**Calculated change in volume per atom, distance to the site's neighbours and substitution energy of bismuth-doped crystals**

Below are the calculated change in volume per atom, distance to the site's neighbours and substitution energy of 11 bismuth-doped crystals. All values come from PET-OMat-S calculations in UPET.

\begin{tabular}{lrrrrr}
\hline
crystal & crystal structure & defect & change in volume (\%) & mean distance to neighbours (Å) & substitution energy (eV) \\
\hline
RuTe2 & Pnnm & Bi-doped, cell of 24 atoms & 6.5 & 3.0080 & 2.53 \\
MgTe & NiAs type & Bi-doped, cell of 48 atoms & 0.5 & 2.9537 & 2.09 \\
Cd2TeSe & P3m1 & Bi-doped, cell of 36 atoms & 0.7 & 2.8327 & 1.80 \\
Ge7Sn & P3m1 & Bi-doped, cell of 32 atoms & 1.2 & 2.7501 & 0.63 \\
ZnS & zinc blende & Bi-doped, cell of 32 atoms & 3.6 & 2.6271 & 3.68 \\
FeSb3 & Im-3 & Bi-doped, cell of 32 atoms & 0.6 & 2.6161 & 0.41 \\
MoN & P6\_3/mmc & Bi-doped, cell of 32 atoms & 3.7 & 2.4077 & 6.38 \\
MgHfAl2O6 & Imm2 & Bi-doped, cell of 40 atoms & 2.9 & 2.3796 & 5.01 \\
Hf2Ti5N7 & C2/m & Bi-doped, cell of 28 atoms & 4.7 & 2.3729 & 7.89 \\
ZnCdO2 & P3m1 & Bi-doped, cell of 36 atoms & 1.1 & 2.2448 & 0.36 \\
Zr3HfO8 & Pmm2 & Bi-doped, cell of 24 atoms & 3.1 & 2.2312 & 7.91 \\
\hline
\end{tabular}

The largest change in volume per atom belongs to Bi-doped RuTe2 (6.5 %). The smallest belongs to Bi-doped MgTe (0.5 %). Crystals with a larger change in volume per atom mostly have a higher substitution energy as well. Bi-doped RuTe2 does not follow this tendency: its change in volume per atom is larger than that of Bi-doped Zr3HfO8 (6.5 % compared with 3.1 %), yet its substitution energy is lower (2.53 eV compared with 7.91 eV). The defects are neutral, and their energies refer to atoms exchanged with the pure elements.